## Young's modulus, elastic constant C12 and minimum optical phonon frequency for a set of crystals of space group P3m1 that contain antimony

For 14 crystals of space group P3m1 that contain antimony, the Young's modulus, elastic constant C12 and minimum optical phonon frequency were calculated with PET-OMAD-S, using UPET, and are collected in the table below.

| crystal | Young's modulus (GPa) | C12 (GPa) | min. optical phonon at Γ (cm⁻¹) |
|---|---|---|---|
| CuAgPdSb | 35.6 | 90.32 | 78.37 |
| Ga2InSbN2 | 53.6 | 83.47 | 35.71 |
| ZnSiSb2 | 51.8 | 53.07 | 42.10 |
| Al2InSbP2 | 71.1 | 48.04 | 58.66 |
| SrMgCuSb2 | 37.7 | 40.42 | 58.24 |
| Ga3SbAsP | 86.8 | 37.66 | 46.51 |
| Ga2In2Sb3P | 62.5 | 37.03 | 32.33 |
| Ga5InSbAs5 | 79.5 | 36.49 | 28.17 |
| InB2Sb3 | 46.0 | 34.35 | 35.42 |
| AlGaIn2Sb4 | 56.2 | 32.38 | 29.69 |
| Al3Ga3Sb5As | 70.7 | 32.00 | 29.71 |
| AlIn5Sb4As2 | 54.6 | 31.02 | 24.00 |
| Ga2InBi2Sb | 46.6 | 28.49 | 23.04 |
| Ca2Mg4Bi3Sb | 60.4 | 25.57 | 41.36 |

On the whole, the elastic constant C12 and the minimum optical phonon frequency rise together: where the elastic constant C12 is higher, the minimum optical phonon frequency is mostly higher too. Compare Ga5InSbAs5 with Ca2Mg4Bi3Sb: the elastic constant C12 is higher for Ga5InSbAs5 (36.49 GPa) than for Ca2Mg4Bi3Sb (25.57 GPa), while the minimum optical phonon frequency of Ga5InSbAs5 (28.17 cm⁻¹) is lower than that of Ca2Mg4Bi3Sb (41.36 cm⁻¹). This is an exception to the tendency. No crystal in the table has an elastic constant C12 above that of CuAgPdSb, which is 90.32 GPa, and none has one below that of Ca2Mg4Bi3Sb, which is 25.57 GPa.